The table lists the density, mean nearest-neighbour distance and formation energy of 16 crystals that contain silver, calculated with PBEsol in SIESTA 5.4.2. The mean atomic mass follows from the formula alone and does not come from the calculations.

```
crystal      structure  density (g/cm³)  mean atomic mass (u)  mean nearest-neighbour distance (Å)  formation energy (eV/atom)
Li2AgN          P4/mmm            3.539                    34                               1.9895                       -0.20
Al5Ag           P4/mmm            4.150                    40                               2.8232                       -0.02
Na2AgN          P4/mmm            3.008                    42                               2.2096                        0.13
MgAgP           P4/nmm            5.142                    54                               2.6216                       -0.31
Al7GaAg4           R3m            5.104                    58                               2.6292                        0.02
Ga2AgAuS4          I-4            5.589                    72                               2.3571                       -0.46
In2AgN          P4/mmm            5.994                    88                               2.2557                        0.65
GaCu3Ag3Sb         R3m            9.212                    88                               2.5987                        0.13
CoCu2Ag3Sn2        R3m            9.546                    93                               2.7084                        0.22
GaAg6Sb           Pmm2            9.888                   105                               2.8631                        0.00
AgPd2Sn           Pmm2           11.085                   110                               2.8055                       -0.35
InAg              R-3m            9.189                   111                               2.9576                        0.03
AgInTe2           R-3m            7.541                   119                               2.9453                       -0.14
Ag5Pt3            R-3m           14.658                   141                               2.8036                       -0.01
AgRe2             Fmmm           17.088                   160                               2.6194                        0.47
AgAu2           I4/mmm           16.235                   167                               2.8143                       -0.02
```

In2AgN shows the highest formation energy, 0.65 eV/atom. At the other end, Ga2AgAuS4 has the lowest formation energy, -0.46 eV/atom. In this table, the density and the formation energy show no clear relation. Not all crystals considered here are necessarily possible to make. Some exist only on paper, and calculations of this kind do not decide the question.